Calculated values of band gaps for a set of crystals that contain caesium

This table collects 13 crystals that contain caesium. Their band gaps were calculated with PySCF at the PBE+D3 level. Before these calculations, the crystal structures had been relaxed with PBEsol. Keep in mind that the mean atomic mass comes from the chemical formula, not from the calculations.

<table>
<tr><th>crystal</th><th>band gap (eV)</th><th>mean atomic mass (u)</th></tr>
<tr><td>Cs2SnI6 (Fm-3m)</td><td>0.0</td><td>127.33</td></tr>
<tr><td>CsSnI2Br (P4/mmm)</td><td>0.1</td><td>117.06</td></tr>
<tr><td>CsPbI3 (cubic perovskite)</td><td>1.2</td><td>144.16</td></tr>
<tr><td>CsPbBr3 (cubic perovskite)</td><td>1.7</td><td>115.96</td></tr>
<tr><td>CsPbBr3 (Amm2)</td><td>1.8</td><td>115.96</td></tr>
<tr><td>CsPbBr3 (I4/mcm)</td><td>1.9</td><td>115.96</td></tr>
<tr><td>CsPbCl3 (cubic perovskite)</td><td>1.9</td><td>89.29</td></tr>
<tr><td>CsPbF3 (cubic perovskite)</td><td>2.7</td><td>79.42</td></tr>
<tr><td>CsPbBr3 (Pnma)</td><td>2.9</td><td>115.96</td></tr>
<tr><td>CsK3Br4 (Pm-3m)</td><td>4.2</td><td>71.23</td></tr>
<tr><td>CsKBr2 (P4/mmm)</td><td>4.3</td><td>82.95</td></tr>
<tr><td>Cs3KBr4 (Pm-3m)</td><td>4.4</td><td>94.68</td></tr>
<tr><td>CsBr (rock salt)</td><td>4.6</td><td>106.41</td></tr>
</table>

The mean atomic mass mostly runs against the band gap: when the band gap is larger, the mean atomic mass is usually lower. One exception is CsBr. Its band gap is larger than that of CsPbF3 (4.6 eV against 2.7 eV), yet its mean atomic mass is higher (106.41 u against 79.42 u). In the series CsPbF3 2.7 eV, CsPbCl3 1.9 eV, CsPbBr3 (cubic perovskite) 1.7 eV, CsPbI3 1.2 eV, only one element changes, moving down its group, and the band gap falls at each step. If you sort by band gap, CsBr comes out on top with 4.6 eV, while Cs2SnI6 sits at the bottom with 0.0 eV. Of the crystals in the table, 3 contain iodine. Their mean band gap is 0.4 eV, while the rest average 3.0 eV.